We consider 13 crystals that contain selenium. Their band gaps were computed in VASP at the HSE06+D3(BJ) level and are listed below. Each structure had first been relaxed with a different method, r2SCAN+D3(BJ). The mean atomic mass is not a result of the calculations. It follows directly from the formula.

```
crystal,mean atomic mass (u),band gap (eV)
TiSn2Se2S4 (C2/m),63.5,0.65
SnSeO (P3m1),71.2,0.00
SnSeS (P2/m),76.6,1.51
SnSeS (P3m1),76.6,1.25
ZrSe2 (R3m),83.1,0.59
RuSe4 (C2/m),83.4,0.00
In2Se3 (P-3m1),93.3,0.63
Ta2SnSe4S2 (P3m1),95.6,0.00
WSeS (Cm),98.3,1.56
TeSe (P2),103.3,0.69
GeSnBi4Se8 (Cm),118.5,0.21
Hg4SeS3 (Pm),122.2,2.15
Bi3Se4 (R-3m),134.7,0.00
```

Consider the 6 crystals that contain sulfur. Their mean band gap is 1.19 eV. The remaining crystals average 0.30 eV. For these crystals, the mean atomic mass and the band gap appear to be unrelated.

Such calculations do not settle whether these crystals can all be made. Some have only been described on paper.